**Calculated density of states near the Fermi level and maximum shift of a host atom of point defects in crystals that contain iridium**

This entry covers 19 point defects in crystals that contain iridium. Their density of states near the Fermi level and maximum shift of a host atom were calculated with r2SCAN, using VASP.

| crystal | crystal structure | defect | DOS within 0.4 eV of the Fermi level (states/eV per atom) | max. shift of a host atom (Å) |
|---|---|---|---|---|
| PtIr | R-3m | Ir vacancy, cell of 31 atoms | 1.3 | 0.09 |
| CuIr | P4/mmm | Ir vacancy, cell of 31 atoms | 1.3 | 0.07 |
| PtIrMo6 | Pm-3 | Ir vacancy, cell of 31 atoms | 1.0 | 0.07 |
| Ir | fcc | Ir interstitial, cell of 28 atoms | 0.9 | 0.37 |
| HfIr3 | Cu3Au type | Hf vacancy, cell of 31 atoms | 0.8 | 0.08 |
| YIr2 | cubic Laves | Ir-on-Y antisite, cell of 24 atoms | 0.8 | 0.24 |
| IrRe3 | I4/mmm | Re vacancy (site 2 of 2), cell of 31 atoms | 0.7 | 0.06 |
| ScIr2 | cubic Laves | Ir vacancy, cell of 23 atoms | 0.7 | 0.04 |
| VIr3 | I4/mmm | V-on-Ir antisite (site 1 of 2), cell of 32 atoms | 0.7 | 0.08 |
| Nb3Ir | Pm-3n | Nb-on-Ir antisite, cell of 32 atoms | 0.7 | 0.02 |
| Ta2NbIr | Heusler | Ta vacancy, cell of 31 atoms | 0.6 | 0.08 |
| Ti2PdIrSi4 | Pm | Si interstitial, cell of 33 atoms | 0.5 | 1.23 |
| TiIrSi2 | P2_1/m | Ir-on-Si antisite (6-fold site), cell of 32 atoms | 0.5 | 0.60 |
| Cu7Ir | P4/mmm | Ir vacancy, cell of 31 atoms | 0.5 | 0.04 |
| Ba2IrO4 | I4/mmm | O vacancy (next to 1 Ir), cell of 34 atoms | 0.4 | 0.23 |
| Al3Cu3Ir2 | P3m1 | Ir vacancy (next to 4 Al and 7 Cu), cell of 31 atoms | 0.4 | 0.26 |
| CoIrSi4 | P4/mmm | Ir vacancy, cell of 23 atoms | 0.3 | 0.05 |
| LaIrSi3 | I4mm | Ir-on-La antisite, cell of 25 atoms | 0.3 | 0.15 |
| IrSi2 | fluorite | Ir interstitial, cell of 49 atoms | 0.3 | 0.11 |

In this set, the density of states near the Fermi level does not follow the maximum shift of a host atom in any clear way.